Listed here are maximum shift of a host atom and maximum gap near the Fermi level for 12 oxygen interstitials in crystals that contain nitrogen. They were obtained from calculations with VASP at the PBE level.

```
crystal     crystal structure                                                                     defect  max. shift of a host atom (Å)  max. gap near the Fermi level (eV)
Al2GaIn3N6                 Cm                                           O interstitial, cell of 37 atoms                            0.7                                0.81
GaAl3N4                    Pm                                           O interstitial, cell of 33 atoms                            0.6                                3.34
GaAlN2                   P3m1                                           O interstitial, cell of 49 atoms                            0.5                                2.69
Al3NO3                   R-3m                                           O interstitial, cell of 29 atoms                            0.6                                2.43
ScGaN2                     Cm  O interstitial, +1% biaxial strain in the (11-20) plane, cell of 33 atoms                            0.6                                1.85
SiGe5N8                   I-4                                           O interstitial, cell of 29 atoms                            0.6                                1.69
Si3Ge3N8                   C2                                           O interstitial, cell of 29 atoms                            0.5                                2.37
Si3N4                  P6_3/m                                           O interstitial, cell of 29 atoms                            0.2                                3.69
Si5GeN8                   I-4                                           O interstitial, cell of 29 atoms                            0.5                                3.13
Al3InN4                 P-43m                                           O interstitial, cell of 33 atoms                            0.7                                1.82
YAl2GaN4                 P3m1                                           O interstitial, cell of 33 atoms                            0.5                                2.04
Sc4InN5                  C2/m                                           O interstitial, cell of 31 atoms                            0.6                                1.12
```

- In general, the maximum gap near the Fermi level is smaller where the maximum shift of a host atom is larger. The relation is a tendency, not a rule.
- The O interstitial in GaAl3N4 and the O interstitial in YAl2GaN4 do not follow this tendency. The O interstitial in GaAl3N4 has the larger maximum shift of a host atom (0.6 Å against 0.5 Å), but its maximum gap near the Fermi level (3.34 eV) is larger than that of the O interstitial in YAl2GaN4 (2.04 eV).
- The maximum gap near the Fermi level ranges from 0.81 eV for the O interstitial in Al2GaIn3N6 to 3.69 eV for the O interstitial in Si3N4.
- The 3 crystals that contain indium have a mean maximum gap near the Fermi level of 1.25 eV. For the others the mean is 2.58 eV.